Table of work function and density of states near the Fermi level: films with (100) faces that contain silicon

I computed the work function and density of states near the Fermi level for 13 films with (100) faces that contain silicon with PBE, using VASP 6.6.1, and collect the results in the following table. The structures used here had already been relaxed with PBEsol.

```
crystal,crystal structure,film,work function (eV),DOS within 0.2 eV of the Fermi level (states/eV per atom)
ZrHf2Si3(100),–,"10 Å, Zr at the surface",2.6,0.56
TiSi(100),Cmmm,9.0 Å,3.9,0.77
HfTiSi2Ge2(100),C2,4.3 Å,4.2,0.62
VReSi2Ge2(100),–,"8 Å, Ge at the surface",4.4,0.75
NiPdSiGe(100),Pmn2_1,10.3 Å,4.6,0.36
CoNiSi4(100),P4/nmm,3.8 Å,4.6,0.51
NiPdSi2(100),Pmn2_1,11.9 Å,4.7,0.38
TiIrSi2(100),Pmn2_1,7.8 Å,4.7,0.57
W2MoSi6(100),–,"12 Å, Si at the surface",4.8,0.34
Hf2PtSi3(100),–,"10 Å, Pt at the surface",4.8,0.45
NiSi2(100),I4/mcm,11.0 Å,4.9,0.31
PtSi(100),Pnma,11.2 Å,5.0,0.28
Si5C(100),Imm2,5.3 Å,5.1,0.55
```

- In this table TiSi(100) has the highest density of states near the Fermi level, 0.77 states/eV per atom, and PtSi(100) the lowest, 0.28 states/eV per atom.
- Crystals with a higher density of states near the Fermi level mostly have a smaller work function.
- Not every pair follows this. For Si5C(100) the density of states near the Fermi level is 0.55 states/eV per atom and for NiPdSiGe(100) it is 0.36 states/eV per atom, so Si5C(100) has the higher density of states near the Fermi level, yet the work function of Si5C(100), 5.1 eV, is larger than that of NiPdSiGe(100), 4.6 eV.
- The 3 crystals that contain titanium have a mean density of states near the Fermi level of 0.65 states/eV per atom. For the others the mean is 0.45 states/eV per atom.